# Computed density and bulk modulus for a set of crystals of two elements

For 13 crystals of two elements, the table reports density and bulk modulus as obtained from calculations with MACE-MPA-0. These calculations were carried out in MACE. Mean atomic masses are fixed by the composition. They do not depend on the calculations.

| crystal | density (g/cm³) | bulk modulus (GPa) | mean atomic mass (u) |
|---|---|---|---|
| SrSi2 (P6/mmm) | 3.467 | 48.8 | 48 |
| RbF (CsCl type) | 4.210 | 35.9 | 52 |
| Al5Ru (Amm2) | 4.337 | 112.5 | 39 |
| Si3Sn13 (P3m1) | 5.198 | 44.5 | 102 |
| GdB6 (Pm-3m) | 5.288 | 171.3 | 32 |
| NiSi (CsCl type) | 6.473 | 168.3 | 43 |
| FeSi (CsCl type) | 6.854 | 348.3 | 42 |
| Mn2Co3 (Immm) | 8.590 | 96.8 | 57 |
| ZnCu7 (P2/m) | 8.632 | 124.4 | 64 |
| Nb3Ni8 (C2/m) | 8.843 | 213.3 | 68 |
| Co5Pd (P-3m1) | 9.402 | 187.7 | 67 |
| Mo3Ge (Pm-3n) | 9.765 | 268.6 | 90 |
| RhRu3 (P-6m2) | 12.117 | 336.6 | 102 |

Where the bulk modulus is higher, the density is usually higher as well. The trend does not hold for FeSi relative to Co5Pd. The bulk modulus is higher for FeSi (348.3 GPa) than for Co5Pd (187.7 GPa). The density of FeSi (6.854 g/cm³) is nonetheless lower than that of Co5Pd (9.402 g/cm³). GdB6 likewise breaks the pattern relative to Mn2Co3. It has the higher bulk modulus of the two, 171.3 GPa compared with 96.8 GPa. Its density is nonetheless lower, 5.288 g/cm³ compared with 8.590 g/cm³. At 348.3 GPa, the bulk modulus of FeSi is the highest in the set. At 35.9 GPa, that of RbF is the lowest.